### Comparison of crystals that contain aluminium by density and volume per atom

The 8 crystals that contain aluminium in the table were treated with PET-OMat-S in UPET 0.3.1, and their density and volume per atom are given as calculated. The mean atomic mass requires no calculation, since the formula alone fixes it.

<table>
<tr><th>crystal</th><th>structure</th><th>density (g/cm³)</th><th>mean atomic mass (u)</th><th>volume per atom (Å³)</th></tr>
<tr><td>AlGaB3N5</td><td>R3m</td><td>4.15</td><td>20</td><td>7.976</td></tr>
<tr><td>Al6Si</td><td>C2/m</td><td>2.79</td><td>27</td><td>16.152</td></tr>
<tr><td>Al4AsP3</td><td>Pmm2</td><td>2.66</td><td>34</td><td>21.501</td></tr>
<tr><td>Al5Mo</td><td>P6_322</td><td>4.16</td><td>38</td><td>15.373</td></tr>
<tr><td>Al4CdNi</td><td>R-3m</td><td>4.28</td><td>47</td><td>18.059</td></tr>
<tr><td>Al2GaInSeS5</td><td>Pm</td><td>3.19</td><td>48</td><td>24.852</td></tr>
<tr><td>Al3Ga2InAs6</td><td>Cm</td><td>4.42</td><td>65</td><td>24.563</td></tr>
<tr><td>AlAgSe2</td><td>Amm2</td><td>4.69</td><td>73</td><td>25.900</td></tr>
</table>

Crystals with a larger volume per atom tend to have a higher mean atomic mass as well. The trend does not hold for Al6Si relative to Al5Mo. The volume per atom is larger for Al6Si (16.152 Å³) than for Al5Mo (15.373 Å³), while the mean atomic mass is lower for Al6Si (27 u) than for Al5Mo (38 u). The smallest volume per atom, 7.976 Å³, belongs to AlGaB3N5, and the largest, 25.900 Å³, to AlAgSe2.